# Crystals of space group I4/mcm: calculated lattice parameter c and Drude plasma energy

I ran r2SCAN calculations in the unnamed code for 16 crystals of space group I4/mcm, and the table below gives the lattice parameter c and Drude plasma energy that came out of them.

```
crystal  c (Å)  Drude plasma energy (eV)
Na2Li     6.27                     5.765
Na2In     5.96                     5.558
In2Ir     5.81                     6.515
Zr2Ir     5.78                     3.356
Na2Au     5.62                     5.922
Zr2Ga     5.45                     4.118
CoSn2     5.43                     4.638
In2Cu     5.35                     9.061
Zr2Si     5.30                     3.546
Hf2Ge     5.28                     3.769
Zr2Ni     5.24                     3.073
Hf2Si     5.18                     3.553
Ta2Si     5.04                     3.578
Na2Zn     4.93                     5.017
Al2Cu     4.77                     8.642
CuIr2     4.32                     4.231
```

In2Cu comes out with the highest Drude plasma energy in the table (9.061 eV), and Zr2Ni with the lowest Drude plasma energy (3.073 eV). The lattice parameter c and the Drude plasma energy do not seem to be connected in any obvious way here. With a lattice parameter c of 5.35 Å, In2Cu is almost level with Hf2Ge at 5.28 Å, but the Drude plasma energy is 9.061 eV for In2Cu and 3.769 eV for Hf2Ge. Averaged over the 3 crystals that contain copper, the Drude plasma energy is 7.311 eV, compared with 4.493 eV for the rest.